Below are lattice parameter c, formation energy, minimum optical phonon frequency and band gap for 8 crystals of space group I4/m that contain oxygen. All values come from LDA calculations run in the unnamed plane-wave code.

```
crystal    c (Å)  formation energy (eV/atom)  min. optical phonon at Γ (cm⁻¹)  band gap (eV)
Sr2ZrHfO6   8.24                     -3.6773                           -83.77           3.88
Sr2HfSnO6   8.16                     -3.1560                           -77.67           4.43
Sc2ZnSiO6   7.13                     -2.9711                          -302.04           2.00
Sr2HfPbO6   8.33                     -2.8568                          -107.57           2.55
Sr2TaBiO6   8.49                     -2.8381                          -129.79           2.52
Ca2TaBiO6   8.34                     -2.7555                          -209.06           2.34
TaPb2BiO6   8.53                     -1.9600                          -132.44           1.18
TaSn2BiO6   8.47                     -1.8763                          -195.15           1.04
```

The formation energy ranges from -3.6773 eV/atom for Sr2ZrHfO6 to -1.8763 eV/atom for TaSn2BiO6. Most crystals with a higher formation energy have a smaller band gap, with some exceptions. Compare Sr2TaBiO6 and Sc2ZnSiO6. With -2.8381 eV/atom, the formation energy of Sr2TaBiO6 is higher than the -2.9711 eV/atom of Sc2ZnSiO6, yet its band gap, 2.52 eV, is larger than 2.00 eV. A mean formation energy of -2.3575 eV/atom holds for the 4 crystals that contain tantalum. The rest average -3.1653 eV/atom. Any negative value among the phonon frequencies marks an imaginary mode, which indicates that the structure is not stable in this arrangement.